For 6 point defects in crystals that contain hafnium, we calculated the outward shift of the neighbours, defect formation energy and maximum shift of a host atom with MACE-MPA-0, using MACE. The results are collected in the table.

| crystal | crystal structure | defect | mean outward shift of neighbours (Å) | defect formation energy (eV) | max. shift of a host atom (Å) |
|---|---|---|---|---|---|
| HfSiO4 | Cmmm | O vacancy (next to 1 Si), cell of 23 atoms | 0.1 | 6.524 | 0.15 |
| HfCr2 | P6_3/mmc | Cr vacancy (site 1 of 2), cell of 35 atoms | 0.1 | 2.502 | 0.12 |
| HfV2 | cubic Laves | Hf vacancy, cell of 23 atoms | 0.1 | 3.543 | 0.10 |
| ZrHfO4 | P-4m2 | Zr-on-Hf antisite, cell of 24 atoms | 0.0 | 0.589 | 0.03 |
| Hf3TiO8 | I-42m | Ti-on-Hf antisite (8-fold site), cell of 24 atoms | −0.1 | 2.792 | 0.10 |
| HfSnO4 | F-43m | O vacancy, cell of 23 atoms | −0.3 | 4.225 | 0.48 |

Crystals with a larger maximum shift of a host atom tend to have a higher defect formation energy as well. One exception is the Cr vacancy in HfCr2, whose maximum shift of a host atom of 0.12 Å is larger than the 0.10 Å of the Hf vacancy in HfV2, whilst its defect formation energy, 2.502 eV, is lower than 3.543 eV. The maximum shift of a host atom ranges from 0.03 Å for the Zr-on-Hf antisite in ZrHfO4 to 0.48 Å for the O vacancy in HfSnO4. The defects are neutral, and their energies are given for atoms exchanged with the pure elements.